The density, volume per atom and density of states near the Fermi level in this table rest on calculations with MS2 in VASP and cover 7 crystals that contain niobium. The mean atomic mass listed here derives from the formula and needs no calculation.

| crystal | structure | mean atomic mass (u) | density (g/cm³) | volume per atom (Å³) | DOS within 0.2 eV of the Fermi level (states/eV per atom) |
|---|---|---|---|---|---|
| TiNbWC3 | P3m1 | 60.1 | 9.508 | 10.50 | 0.36 |
| ZrNbWC3 | P3m1 | 67.3 | 9.860 | 11.34 | 0.34 |
| Ta2Nb3N5 | R-3m | 71.1 | 11.117 | 10.61 | 0.43 |
| HfNbWC3 | P3m1 | 81.9 | 12.194 | 11.15 | 0.34 |
| HfTaNbN3 | P3m1 | 82.4 | 12.505 | 10.94 | 0.40 |
| NbRu2Mo | P4/mmm | 97.7 | 10.746 | 15.11 | 1.07 |
| NbRe | Cmmm | 139.6 | 14.453 | 16.03 | 0.55 |

Crystals with a higher mean atomic mass tend to have a higher density of states near the Fermi level as well, though not in every case. One exception involves HfNbWC3 and TiNbWC3. The mean atomic mass of HfNbWC3 (81.9 u) exceeds that of TiNbWC3 (60.1 u), while its density of states near the Fermi level (0.34 states/eV per atom) is lower than that of TiNbWC3 (0.36 states/eV per atom). Among the crystals that contain carbon, 3 in number, the density of states near the Fermi level averages 0.35 states/eV per atom. Among the rest it averages 0.61 states/eV per atom.